### Data for films with (110) faces: ionisation energy, band gap and electron affinity

Listed below are the ionisation energy, band gap and electron affinity of 9 films with (110) faces. All values were obtained from calculations with LDA in GPAW. The geometries were taken from an earlier relaxation with PBE.

```
crystal          crystal structure                     film  ionisation energy (eV)  band gap (eV)  electron affinity (eV)
SiGe(110)              zinc blende          9.9 Å, H-capped                   4.538           1.12                   3.418
Na2Te(110)            antifluorite                   10.4 Å                   4.867           1.95                   2.917
InSb(110)              zinc blende                    4.7 Å                   5.031           0.95                   4.076
SiC(110)               zinc blende         12.4 Å, H-capped                   5.137           1.81                   3.328
CdTe(110)              zinc blende                    7.0 Å                   5.516           1.31                   4.205
ZnS(110)               zinc blende                    5.8 Å                   6.271           2.25                   4.020
LiAgF2(110)                 Pmn2_1                    8.5 Å                   6.810           1.64                   5.174
SrCa2Br2F4(110)                  –  10 Å, Br at the surface                   7.752           3.89                   3.862
SiO2(110)                   rutile                   12.0 Å                   8.293           3.85                   4.440
```

The smallest band gap is obtained for InSb(110), with 0.95 eV, and the largest for SrCa2Br2F4(110), with 3.89 eV. For most entries, a larger band gap is accompanied by a higher ionisation energy. This does not hold for Na2Te(110) and CdTe(110). The band gap of Na2Te(110) is larger (1.95 eV against 1.31 eV), but its ionisation energy is lower (4.867 eV against 5.516 eV).